Results for crystals that contain oxygen: bulk modulus and mean nearest-neighbour distance

This table covers 10 crystals that contain oxygen. For each of them it gives the bulk modulus and mean nearest-neighbour distance. The values come from PBE calculations run in VASP 6.6.1.

| crystal | structure | bulk modulus (GPa) | mean nearest-neighbour distance (Å) |
|---|---|---|---|
| MnSiO4 | Cmmm | 246.95 | 1.818 |
| Cd2SnO4 | Imma | 115.75 | 2.146 |
| Na8SO3 | Pm-3m | 38.58 | 2.515 |
| YCoO3 | cubic perovskite | 195.07 | 2.022 |
| TiPbSeO2 | P4/mmm | 104.40 | 2.297 |
| BaSrHfTiO6 | Pmmm | 162.30 | 2.182 |
| Mg4ZnO5 | Immm | 154.77 | 2.122 |
| BaTiAl2O6 | R-3 | 109.46 | 1.985 |
| PtOsO4 | Cmmm | 239.76 | 1.972 |
| LuSc2AlO6 | R3 | 176.91 | 2.006 |

The mean nearest-neighbour distance ranges from 1.818 Å for MnSiO4 to 2.515 Å for Na8SO3. Where the mean nearest-neighbour distance is larger, the bulk modulus is mostly lower.

Compare BaSrHfTiO6 with BaTiAl2O6. BaSrHfTiO6 has the larger mean nearest-neighbour distance of the two, 2.182 Å against 1.985 Å. Its bulk modulus is still higher, 162.30 GPa against 109.46 GPa. This pair is an exception. Compare BaTiAl2O6 with PtOsO4. Their mean nearest-neighbour distances nearly match, 1.985 Å against 1.972 Å. Their bulk moduli, 109.46 GPa and 239.76 GPa, are clearly apart.